This page collects calculated values of distance to the site's neighbours and substitution energy for 14 molybdenum-doped crystals. All calculations were carried out in VASP with PBEsol.

```
crystal     crystal structure                                                               defect  mean distance to neighbours (Å)  substitution energy (eV)
PtRu                   P4/mmm  Mo-doped, −1.6% biaxial strain in the (001) plane, cell of 32 atoms                           2.6999                      -0.9
TiCrC2                   R-3m                                           Mo-doped, cell of 28 atoms                           2.1042                      -0.2
ZrCr2             cubic Laves                                           Mo-doped, cell of 24 atoms                           2.9128                       0.4
Ti4CN                    Cmmm                                           Mo-doped, cell of 24 atoms                           2.0833                       0.6
TiNbCo4                 F-43m                                           Mo-doped, cell of 24 atoms                           2.7366                       0.7
WO3                    P4/nmm    Mo-doped, −1% biaxial strain in the (001) plane, cell of 32 atoms                           1.8507                       0.8
Nb2AsP                     Cm                                           Mo-doped, cell of 24 atoms                           2.5324                       0.9
Ba2ZnWO6                Fm-3m                                           Mo-doped, cell of 40 atoms                           1.9229                       0.9
TaNb2N3                 P-6m2                                           Mo-doped, cell of 24 atoms                           2.1974                       1.3
LuVS4                I4_1/amd                                           Mo-doped, cell of 36 atoms                           2.1791                       1.4
TiSb2                  I4/mcm                                           Mo-doped, cell of 24 atoms                           2.8701                       1.5
Ta2NbN3                   P-6                                           Mo-doped, cell of 36 atoms                           2.1466                       2.3
Al4CoNiRu2               R-3m                                           Mo-doped, cell of 32 atoms                           2.5674                       2.3
GaCuSe2                 I-42d                                           Mo-doped, cell of 32 atoms                           2.4232                       2.5
```

The highest substitution energy in the table belongs to Mo-doped GaCuSe2 (2.5 eV), and the lowest to Mo-doped PtRu (-0.9 eV). Within this table, knowing the substitution energy of a crystal gives little indication of its distance to the site's neighbours.

Only neutral defects are treated, and the energies assume that atoms are exchanged with the pure elements.